### Calculated density of states near the Fermi level, density and volume per atom of crystals that contain sulfur

Listed are 9 crystals that contain sulfur with their density of states near the Fermi level, density and volume per atom, as calculated with PBE+D3(BJ) in VASP. The mean atomic mass is not a calculated result but follows from the chemical formula.

```
crystal    structure  DOS within 0.2 eV of the Fermi level (states/eV per atom)  density (g/cm³)  mean atomic mass (u)  volume per atom (Å³)
ZnAg2SiS4      P-3m1                                                       0.40            4.825                    55                18.819
MoSnSe2S2        R3m                                                       0.26            5.802                    73                20.832
Zr2TeSe2S       P3m1                                                       0.44            5.590                    83                24.758
HfReSe2S2      P-6m2                                                       0.42            7.896                    98                20.567
TaSnTeS3        P3m1                                                       0.48            6.579                    87                22.019
As3Se2S        P-3m1                                                       0.55            5.716                    69                20.083
WSnS4             Cm                                                       0.32            5.928                    72                20.110
TaMoSe2S2         Cm                                                       0.50            7.293                    83                18.935
HfW2S6          P3m1                                                       0.12            7.404                    82                18.403
```

The volume per atom of these crystals shows no clear dependence on their density of states near the Fermi level. The density of states near the Fermi level ranges from 0.12 states/eV per atom for HfW2S6 to 0.55 states/eV per atom for As3Se2S.